Computed volume per atom and effective hole mass for crystals that contain oxygen

For 10 crystals that contain oxygen, we calculated the volume per atom and effective hole mass with LDA, using CP2K 2026.2, and the results are collected in the table below.

\begin{tabular}{lrr}
\hline
crystal & volume per atom (Å³) & hole mass (mₑ) \\
\hline
ZrTiPb2O6 (R3m) & 12.96 & 0.584 \\
Mg3Zn2O5 (I4/mmm) & 9.35 & 0.806 \\
CdH2O2 (P-3m1) & 9.31 & 1.037 \\
CdSiH2O4 (Pm) & 7.98 & 1.208 \\
Mg4Cd3O7 (Imm2) & 13.35 & 1.316 \\
ZnAlInO4 (R3m) & 10.97 & 2.188 \\
MgTiO3 (C2/m) & 11.22 & 2.439 \\
YAsO4 (I4\_1/amd) & 12.63 & 2.617 \\
NaSc2FeO6 (R-3) & 10.93 & 3.008 \\
CaSO4 (Cmcm) & 12.20 & 3.195 \\
\hline
\end{tabular}

Of all the entries, Mg4Cd3O7 reaches the largest volume per atom, 13.35 Å³, whereas CdSiH2O4 shows the smallest, 7.98 Å³. Within this table, the effective hole mass and the volume per atom show no clear relation to each other.